We calculated the density and volume per atom of 9 crystals that contain silicon with r2SCAN+D3(BJ). The runs were done in the unnamed code. The table shows the results. The column for mean atomic mass follows directly from each formula.

| crystal | structure | density (g/cm³) | volume per atom (Å³) | mean atomic mass (u) |
|---|---|---|---|---|
| WSiGe | Cmme | 11.22 | 14.0 | 94.85 |
| WSi2 | P6_422 | 10.10 | 13.2 | 80.00 |
| Zr2SiGe | Pmn2_1 | 6.55 | 17.9 | 70.79 |
| SiSn3O8 | Cmmm | 6.54 | 10.8 | 42.68 |
| Zn2SiO4 | Pbam | 5.88 | 9.0 | 31.83 |
| Zn2SiGeAs4 | I-4 | 5.09 | 21.6 | 66.40 |
| ZnAg2SiS4 | Pmn2_1 | 4.45 | 20.4 | 54.68 |
| TiVSi4 | Amm2 | 4.43 | 13.2 | 35.19 |
| SrSi2 | P4_132 | 3.48 | 22.9 | 47.93 |

The largest value of the density is 11.22 g/cm³, for WSiGe. The smallest is 3.48 g/cm³, for SrSi2. Crystals with a higher density mostly have a higher mean atomic mass.

Zn2SiO4 is an exception. Its density is higher than that of SrSi2 (5.88 g/cm³ against 3.48 g/cm³). But its mean atomic mass is lower: 31.83 u against 47.93 u. SrSi2 has heavier atoms, yet it is less dense than Zn2SiO4. The reason is that its atoms take up more room. The volume per atom is 22.9 Å³ for SrSi2 and 9.0 Å³ for Zn2SiO4. SiSn3O8 and Zn2SiGeAs4 are another exception. SiSn3O8 has the higher density (6.54 g/cm³ against 5.09 g/cm³), but its mean atomic mass is lower: 42.68 u against 66.40 u. Density is mean atomic mass divided by volume per atom. Zn2SiGeAs4 has heavier atoms than SiSn3O8. But its volume per atom is 21.6 Å³, against 10.8 Å³. So Zn2SiGeAs4 is the less dense one.